Maximum atomic spin moment and density of states near the Fermi level in a set of crystals that contain vanadium

This table collects calculated maximum atomic spin moment and density of states near the Fermi level for 15 crystals that contain vanadium, obtained with LDA in GPAW 26.7.0. The crystal structures had been relaxed with PBE+D3(BJ) before these calculations. The mean atomic mass was not calculated with the method above. It follows from the chemical formula. Not all of these crystals are known to be makeable, since some exist only on paper, and calculations of this kind do not settle the question.

| crystal | max. spin moment of an atom (μB) | DOS within 0.2 eV of the Fermi level (states/eV per atom) | mean atomic mass (u) |
|---|---|---|---|
| VRhGe2Te6 (R3) | 1.82 | 0.47 | 106.5 |
| VPtSe4 (P2/m) | 1.17 | 0.52 | 93.7 |
| VSn2Se3S3 (P3m1) | 1.10 | 0.27 | 69.1 |
| ZrVSe2S2 (P-3m1) | 1.07 | 0.45 | 60.7 |
| HfVSe2S2 (P-3m1) | 1.07 | 0.41 | 75.2 |
| VPtS4 (P2/m) | 1.01 | 0.44 | 62.4 |
| TiVTe4 (P2/m) | 0.95 | 0.68 | 101.5 |
| VSn2Se4S2 (Cm) | 0.85 | 0.57 | 74.3 |
| TiVTe2Se2 (Pm) | 0.80 | 0.68 | 85.3 |
| TaVS4 (P-6m2) | 0.56 | 0.76 | 60.0 |
| VSe2 (P6_3/mmc) | 0.56 | 0.73 | 69.6 |
| VSnSe2S2 (C2/m) | 0.40 | 0.59 | 65.3 |
| TiVSe2S2 (P2/m) | 0.00 | 0.62 | 53.5 |
| VWSeS3 (P3m1) | 0.00 | 0.53 | 68.3 |
| VReSe2S2 (P3m1) | 0.00 | 0.86 | 76.5 |

The maximum atomic spin moment and the density of states near the Fermi level tend to move in opposite directions: a larger maximum atomic spin moment usually goes with a lower density of states near the Fermi level. Compared with VWSeS3, TiVTe4 has a larger maximum atomic spin moment (0.95 μB against 0.00 μB) but a higher density of states near the Fermi level (0.68 states/eV per atom against 0.53 states/eV per atom), which runs against the trend. TaVS4 and TiVSe2S2 form another exception: TaVS4 has the larger maximum atomic spin moment (0.56 μB against 0.00 μB), but its density of states near the Fermi level of 0.76 states/eV per atom is higher than the 0.62 states/eV per atom of TiVSe2S2. On average, the maximum atomic spin moment is 1.19 μB for the 3 crystals that contain tellurium and 0.65 μB for the rest.